Crystals that contain oxygen: elastic constant C33, density, elastic constant C13 and elastic constant C44

This memo covers 13 crystals that contain oxygen. Their elastic constant C33, density, elastic constant C13 and elastic constant C44 were calculated with VASP 6.6.1 using PBEsol, and the results are tabulated below.

| crystal | structure | C33 (GPa) | density (g/cm³) | C13 (GPa) | C44 (GPa) |
|---|---|---|---|---|---|
| MgScGaO4 | R3m | 239.77 | 4.283 | 117.21 | 74 |
| Sc2AlGaO6 | P-6m2 | 296.17 | 4.397 | 144.36 | 118 |
| Mg6WSO12 | R-3 | 248.95 | 4.533 | 104.14 | 84 |
| Ti2O3 | R-3c | 331.85 | 4.679 | 174.64 | 97 |
| LaVO4 | I4_1/amd | 296.90 | 4.706 | 78.04 | 34 |
| AlCuO2 | P6_3/mmc | 580.06 | 5.127 | 94.33 | 38 |
| YSbO4 | I4_1/amd | 283.82 | 5.210 | 92.44 | 52 |
| TeO2 | P4_32_12 | 123.17 | 6.126 | 21.16 | 31 |
| NaMoO2 | R-3m | 293.40 | 6.126 | 85.79 | 93 |
| Sr2HfTiO6 | P4/mmm | 359.74 | 6.464 | 88.25 | 96 |
| AlGa3Ag4O8 | R-3m | 452.17 | 7.066 | 82.18 | 17 |
| LuAlGa2O6 | R3 | 271.69 | 7.083 | 107.16 | 78 |
| HfSnPb2O6 | P4/mmm | 329.23 | 9.792 | 98.60 | 76 |

On the whole, crystals with a higher elastic constant C13 also have a higher elastic constant C44. MgScGaO4 and Sr2HfTiO6 are an exception: the elastic constant C13 of MgScGaO4 is higher (117.21 GPa against 88.25 GPa), but its elastic constant C44 of 74 GPa is lower than that of Sr2HfTiO6 (96 GPa). At the top of the range for elastic constant C13 is Ti2O3, with 174.64 GPa. At the bottom is TeO2, with 21.16 GPa.